Crystals that contain zinc: band gaps

Listed below are 18 crystals that contain zinc together with their band gaps. These values were obtained from calculations with rVV10 performed in VASP 6.6.1. The crystal structures had been relaxed beforehand with r2SCAN. The mean atomic mass given in the table was not a result of the calculations but followed directly from the chemical formula.

| crystal | mean atomic mass (u) | band gap (eV) |
|---|---|---|
| Mg2ZnCdSe4 (Cm) | 67.8 | 1.22 |
| ZnCdTe2 (P-4m2) | 108.2 | 0.60 |
| ZnHg5Te6 (I222) | 152.8 | 0.00 |
| ZnTe (P6_422) | 96.5 | 0.29 |
| Zn3TeSeS (Imm2) | 72.5 | 0.89 |
| TiZnN2 (P3m1) | 35.3 | 1.06 |
| Zn2Pd3 (I4/mmm) | 90.0 | 0.00 |
| Zn2HgTe3 (I2_12_12_1) | 119.0 | 0.00 |
| Zn2SeS (P3m1) | 60.4 | 1.15 |
| Cu2ZnSnSe4 (I-4) | 78.4 | 0.00 |
| InGaZnO4 (R3m) | 44.8 | 1.25 |
| ZnTe (zinc blende) | 96.5 | 1.01 |
| Mg2ZnCdTe4 (Cm) | 92.1 | 1.12 |
| Zn4As2Se (P-6m2) | 70.0 | 0.00 |
| ZnHg2Te3 (I2_12_12_1) | 141.6 | 0.00 |
| Zn2SnO4 (Imma) | 44.8 | 0.86 |
| Zn3CdSe2S2 (R3m) | 66.3 | 1.03 |
| Mg2ZnCdS4 (Cm) | 44.3 | 1.93 |

The series Mg2ZnCdS4 1.93 eV, Mg2ZnCdSe4 1.22 eV, Mg2ZnCdTe4 1.12 eV showed a band gap that fell with each step down the group. In most cases, a higher mean atomic mass was accompanied by a smaller band gap. A comparison of ZnTe (zinc blende) and Zn4As2Se gave a contrary result: ZnTe (zinc blende) had a higher mean atomic mass (96.5 u, against 70.0 u for Zn4As2Se), but its band gap was larger (1.01 eV, against 0.00 eV). A similar mean atomic mass did not imply a similar band gap: Zn2SnO4 and Mg2ZnCdS4, with 44.8 u and 44.3 u, had a band gap of 0.86 eV and 1.93 eV respectively. Among the crystals in the table, 3 contain magnesium. Their mean band gap was 1.42 eV, while that of the others was 0.54 eV.